## The surface energy, work function and density of states near the Fermi level of films that contain nickel

Using VASP 6.6.1 with r2SCAN, the surface energy, work function and density of states near the Fermi level were computed for 8 films that contain nickel. The table below summarises the results.

| crystal | crystal structure | film | surface energy (J/m²) | work function (eV) | DOS within 0.2 eV of the Fermi level (states/eV per atom) |
|---|---|---|---|---|---|
| NiS(11-20) | R3m | 18.8 Å | 0.7 | 5.420 | 0.388 |
| NiAs2(001) | Pnnm | 5.4 Å | 1.2 | 5.014 | 0.528 |
| NiPdSiGe(001) | P2_1 | 5.6 Å | 0.9 | 4.672 | 0.397 |
| ZrNi2Si2(100) | I4/mmm | 9.3 Å | 2.4 | 4.597 | 0.664 |
| InNi3(0001) | P6_3/mmc | 4.2 Å | 1.5 | 4.590 | 0.817 |
| CoNiSiGe(010) | Pmc2_1 | 5.8 Å | 2.2 | 4.300 | 0.434 |
| KNi2Se2(100) | I4/mmm | 7.7 Å | 0.4 | 3.935 | 0.954 |
| LaNi2P2(100) | I4/mmm | 7.9 Å | 1.2 | 3.833 | 0.691 |

Of the crystals in the table, NiS(11-20) had the largest work function, at 5.420 eV, and LaNi2P2(100) the smallest, at 3.833 eV. The table showed a tendency for the work function to be smaller in crystals where the density of states near the Fermi level was higher. This tendency did not hold for ZrNi2Si2(100) and CoNiSiGe(010). Although ZrNi2Si2(100) had the higher density of states near the Fermi level (0.664 states/eV per atom against 0.434 states/eV per atom), its work function of 4.597 eV was larger than the 4.300 eV of CoNiSiGe(010).